**Calculated band gaps for crystals of space group Cmc2_1**

For 11 crystals of space group Cmc2_1, band gaps were calculated with WC, using Quantum ESPRESSO 7.5. The table gives the results. These calculations used structures already relaxed with PBEsol. Unlike the other columns, the mean atomic mass needs no calculation. The formula fixes it.

```
crystal      mean atomic mass (u)  band gap (eV)
BaMo2Se2O11                  41.4           2.44
RbKS3                        44.1           1.28
BaSrSnO4                     58.2           2.75
Mg3TeSe2                     59.7           2.36
Li2AgI3                      83.7           2.99
Ba2YInSe5                    97.0           1.04
Ba2PbP2                     108.8           0.26
YInPb2Se5                   112.6           1.24
Ba2PbAs2                    126.3           0.20
Ba2PbSb2                    145.1           0.17
Ba2PbBi2                    180.0           0.16
```

As a rule, where the mean atomic mass is higher, the band gap is smaller. The tendency does not always hold. For Li2AgI3, the mean atomic mass is higher than for RbKS3 (83.7 u against 44.1 u), and still its band gap is larger (2.99 eV against 1.28 eV). The band gap ranges from 0.16 eV for Ba2PbBi2 to 2.99 eV for Li2AgI3. Calculated with WC, band gaps are mostly smaller than measured.